Films with (100) faces: electron affinity, ionisation energy, surface energy relative to the bulk and H2 and band gap

The table lists the electron affinity, ionisation energy, surface energy relative to the bulk and H2 and band gap of 14 films with (100) faces. All values were calculated with r2SCAN in VASP 6.6.1.

| crystal | crystal structure | film | electron affinity (eV) | ionisation energy (eV) | surface energy against bulk and H2 (J/m²) | band gap (eV) |
|---|---|---|---|---|---|---|
| SiGe4(100) | C2/m | 17.2 Å, H-capped | 3.56 | 4.547 | 0.473 | 1.0 |
| GeSn(100) | Pmna | 4.3 Å, H-capped | 3.32 | 5.056 | 0.352 | 1.7 |
| SiGe3(100) | C2/m | 13.0 Å, H-capped | 3.59 | 4.589 | 0.295 | 1.0 |
| SiGe5(100) | I-4m2 | 4.0 Å, H-capped | 2.80 | 5.056 | 0.290 | 2.3 |
| Si2Ge3Sn(100) | I-4m2 | 4.1 Å, H-capped | 3.13 | 4.792 | 0.264 | 1.7 |
| SiGe2(100) | Imma | 4.0 Å, H-capped | 2.71 | 5.092 | 0.254 | 2.4 |
| SiSn(100) | Imm2 | 4.2 Å, H-capped | 2.98 | 5.073 | 0.245 | 2.1 |
| SiGe(100) | Ama2 | 9.8 Å, H-capped | 3.42 | 4.637 | 0.230 | 1.2 |
| Si2Sn(100) | I-4m2 | 8.2 Å, H-capped | 3.62 | 4.616 | 0.204 | 1.0 |
| Si3GeSn2(100) | Imm2 | 6.1 Å, H-capped | 3.63 | 4.668 | 0.185 | 1.0 |
| Si3Sn(100) | Pmn2_1 | 6.0 Å, H-capped | 3.30 | 4.943 | 0.176 | 1.6 |
| Si5Ge(100) | Imm2 | 7.8 Å, H-capped | 3.42 | 4.834 | 0.173 | 1.4 |
| GeSiC2(100) | P-4m2 | 7.9 Å, H-capped | 2.43 | 4.886 | -0.200 | 2.5 |
| Si5C(100) | I-4m2 | 5.4 Å, H-capped | 3.75 | 4.271 | -0.277 | 0.5 |

The surface energy relative to the bulk and H2 of SiGe4(100) is the highest in this set, at 0.473 J/m². At the other end, Si5C(100) has a surface energy relative to the bulk and H2 of -0.277 J/m². Knowing the electron affinity of a crystal in this table does not help predict its surface energy relative to the bulk and H2.